**Crystals of space group I-4m2 with their calculated minimum direct gaps**

This table gives calculated minimum direct gaps for 19 crystals of space group I-4m2. The method is PBE0@PBE, and the calculations were done in GPAW 26.7.0. The structures come from an earlier relaxation with PBE. No calculation lies behind the mean atomic mass. It follows directly from the formula.

| crystal | mean atomic mass (u) | minimum direct gap (eV) |
|---|---|---|
| ZrSi2GeO8 | 29 | 3.6 |
| ZrSiO4 | 31 | 6.0 |
| Al2GaP3 | 36 | 3.2 |
| HfSi2GeO8 | 36 | 3.6 |
| ZrHfSi2O8 | 38 | 8.0 |
| YTaSi2O8 | 38 | 6.2 |
| HfSi2SnO8 | 40 | 5.1 |
| NbSi2BiO8 | 41 | 3.3 |
| TaAlO4 | 45 | 5.1 |
| HfGe2SnO8 | 48 | 4.5 |
| Al2GaAs2P | 51 | 2.7 |
| Zn2CdS3 | 57 | 3.3 |
| AlIn2P3 | 58 | 2.6 |
| Si2Sn | 58 | 1.4 |
| ZnCd2S3 | 64 | 2.9 |
| AlGa2As3 | 65 | 1.9 |
| ZnCd2Se3 | 88 | 2.2 |
| AlGa2Sb3 | 89 | 1.3 |
| ZnCd2Te3 | 112 | 2.1 |

At one end of the minimum direct gap column stands ZrHfSi2O8 with 8.0 eV. At the other end stands AlGa2Sb3 with 1.3 eV. Crystals with a higher mean atomic mass tend to have a smaller minimum direct gap. Not every crystal fits. TaAlO4 has the higher mean atomic mass (45 u, against 36 u for Al2GaP3) but the larger minimum direct gap (5.1 eV, against 3.2 eV). ZrHfSi2O8 and ZrSi2GeO8 also go against the tendency. ZrHfSi2O8 has the higher mean atomic mass (38 u against 29 u), yet its minimum direct gap is larger than that of ZrSi2GeO8: 8.0 eV against 3.6 eV. The mean minimum direct gap is 5.0 eV for the 9 crystals that contain oxygen and 2.4 eV for all others. In the series ZnCd2S3 2.9 eV, ZnCd2Se3 2.2 eV, ZnCd2Te3 2.1 eV, only one element changes, moving down its group, and the minimum direct gap decreases every time.